### Point defects in crystals that contain nitrogen: distance to the site's neighbours and change in volume per atom

11 point defects in crystals that contain nitrogen listed. Their distance to the site's neighbours and change in volume per atom were calculated with PBE, run in VASP.

```
crystal   crystal structure                                        defect  mean distance to neighbours (Å)  change in volume (%)
Nb4C3N                P-6m2                                       12.5% W                           2.2262                 −1.32
Zr3TiN4               Pm-3m                     W-doped, cell of 32 atoms                           2.3075                 −0.03
Ga4P3N                   Cm                                       16.7% C                           2.0305                 −6.64
TaNb2CN2               Immm                                        10% Hf                           2.2245                  0.67
Sn3N4                P6_3/m                     B-doped, cell of 28 atoms                           1.6319                 −9.70
ZrN                  I4/mmm  25% C, −3% biaxial strain in the (001) plane                           2.2520                  1.19
AlIn7N8                  Pm                     Y-doped, cell of 32 atoms                           2.2254                  0.90
Si2GeN4                Imma                    Bi-doped, cell of 28 atoms                           2.1999                  5.63
GaAlN2                 P3m1                                      16.7% Cd                           2.2123                  3.71
ZrHfN2                 P3m1                                      11.1% Ti                           2.2443                 −1.06
Hf4C3N                Pm-3m                     B-doped, cell of 32 atoms                           2.3389                  0.66
```

Largest value of change in volume per atom is for Bi-doped Si2GeN4 (5.63 %). Smallest is for B-doped Sn3N4 (−9.70 %). No clear link between distance to the site's neighbours and change in volume per atom in this table.